# Table of net spin moment per atom and density of states near the Fermi level for crystals of space group Fm-3m

For 12 crystals of space group Fm-3m I calculated the net spin moment per atom and density of states near the Fermi level with PBEsol, running the calculations in VASP 6.6.1. The results are in the table that follows. The crystal structures used here had already been relaxed with PBE.

| crystal | net moment per atom (μB) | DOS within 0.2 eV of the Fermi level (states/eV per atom) |
|---|---|---|
| FeNi6Pt | 0.9 | 1.198 |
| Ba2ZnOsO6 | 0.2 | 0.486 |
| Y2AlFeO6 | 0.1 | 0.386 |
| La2CrFeO6 | 0.7 | 0.571 |
| MnFeNi6 | 1.2 | 0.781 |
| Sr2MgReO6 | 0.1 | 0.398 |
| Sr2ZrFeO6 | 0.2 | 0.360 |
| Sr2MgIrO6 | 0.1 | 0.577 |
| La2MnCoO6 | 0.6 | 0.497 |
| Y2TiAlO6 | 0.1 | 0.426 |
| MnFeCo6 | 1.7 | 1.512 |
| MnFePt6 | 1.1 | 0.917 |

The 8 crystals that contain oxygen have a mean net spin moment per atom of 0.3 μB, the others one of 1.2 μB. A higher density of states near the Fermi level usually goes with a larger net spin moment per atom here. The tendency does not hold for Sr2MgIrO6 and Ba2ZnOsO6. The density of states near the Fermi level of Sr2MgIrO6 is 0.577 states/eV per atom and that of Ba2ZnOsO6 is 0.486 states/eV per atom, but the net spin moment per atom of Sr2MgIrO6, 0.1 μB, is smaller than the 0.2 μB of Ba2ZnOsO6.